# Calculated band gap and lattice parameter a of crystals of space group P-43m that contain antimony

Given below are band gap and lattice parameter a of 6 crystals of space group P-43m that contain antimony, as calculated with PBEsol using CP2K. With PBEsol, calculated band gaps usually fall below measured values.

| crystal | band gap (eV) | a (Å) |
|---|---|---|
| In4Sb3P | 0.00 | 6.41 |
| Al4Sb3P | 0.68 | 6.03 |
| Ga4Sb3P | 0.00 | 5.99 |
| Ta4Fe4BiSb3 | 0.79 | 5.95 |
| B4Sb3P | 0.76 | 5.09 |
| B4SbAs3 | 0.89 | 4.92 |

At 6.41 Å, the lattice parameter a of In4Sb3P is the largest in the table. The smallest is that of B4SbAs3, at 4.92 Å. Where the lattice parameter a is larger, the band gap is usually smaller. The trend is not followed by Al4Sb3P and Ga4Sb3P. The lattice parameter a of Al4Sb3P is larger (6.03 Å, against 5.99 Å for Ga4Sb3P), while the band gap of Al4Sb3P, at 0.68 eV, is larger than the 0.00 eV of Ga4Sb3P. Down one group of the periodic table, the lattice parameter a shows no steady trend: B4Sb3P 5.09 Å, Al4Sb3P 6.03 Å, Ga4Sb3P 5.99 Å, In4Sb3P 6.41 Å. The lattice parameter a of Ga4Sb3P (5.99 Å) is close to that of Ta4Fe4BiSb3 (5.95 Å). Their band gap, however, is 0.00 eV and 0.79 eV respectively.